Calculations with HSE06@PBE in GPAW gave the minimum direct gap and ionisation energy shown here for 13 films with (100) faces. Lattice parameters and atomic positions come from an earlier relaxation with PBE.

```json
[
  {"crystal": "MgZnF4(100)", "crystal structure": "Cmmm", "film": "13.4 Å", "minimum direct gap (eV)": 6.68, "ionisation energy (eV)": 10.853},
  {"crystal": "CO2(100)", "crystal structure": "P4_12_12", "film": "4.1 Å", "minimum direct gap (eV)": 6.97, "ionisation energy (eV)": 9.464},
  {"crystal": "MgSiO3(100)", "crystal structure": "C2/m", "film": "18.8 Å", "minimum direct gap (eV)": 6.40, "ionisation energy (eV)": 9.103},
  {"crystal": "HfO2(100)", "crystal structure": "P4_2/mnm", "film": "7.3 Å", "minimum direct gap (eV)": 5.71, "ionisation energy (eV)": 8.816},
  {"crystal": "ZnSnO3(100)", "crystal structure": "C2/m", "film": "10.4 Å", "minimum direct gap (eV)": 3.31, "ionisation energy (eV)": 8.192},
  {"crystal": "AlGaO3(100)", "crystal structure": "C2/m", "film": "20.9 Å", "minimum direct gap (eV)": 4.30, "ionisation energy (eV)": 8.134},
  {"crystal": "GaPSe4(100)", "crystal structure": "I-4", "film": "12.0 Å", "minimum direct gap (eV)": 2.26, "ionisation energy (eV)": 6.451},
  {"crystal": "Na5I2Cl3(100)", "crystal structure": "C2/m", "film": "6.1 Å", "minimum direct gap (eV)": 4.04, "ionisation energy (eV)": 6.397},
  {"crystal": "In2SeS(100)", "crystal structure": "Pmn2_1", "film": "8.2 Å", "minimum direct gap (eV)": 2.05, "ionisation energy (eV)": 6.280},
  {"crystal": "CaH2(100)", "crystal structure": "Pnma", "film": "8.9 Å", "minimum direct gap (eV)": 4.58, "ionisation energy (eV)": 6.036},
  {"crystal": "Al3AsP2(100)", "crystal structure": "Pmn2_1", "film": "5.9 Å", "minimum direct gap (eV)": 1.26, "ionisation energy (eV)": 5.920},
  {"crystal": "Al2Ga3SbN6(100)", "crystal structure": "–", "film": "10 Å, Sb at the surface", "minimum direct gap (eV)": 3.39, "ionisation energy (eV)": 5.852},
  {"crystal": "AlIn2As3(100)", "crystal structure": "I-4m2", "film": "4.3 Å", "minimum direct gap (eV)": 2.19, "ionisation energy (eV)": 5.556}
]
```

A higher ionisation energy mostly goes with a larger minimum direct gap in this set. The tendency does not hold in every case. Compare ZnSnO3(100) and CaH2(100): the former has the higher ionisation energy (8.192 eV against 6.036 eV), but its minimum direct gap is smaller (3.31 eV against 4.58 eV).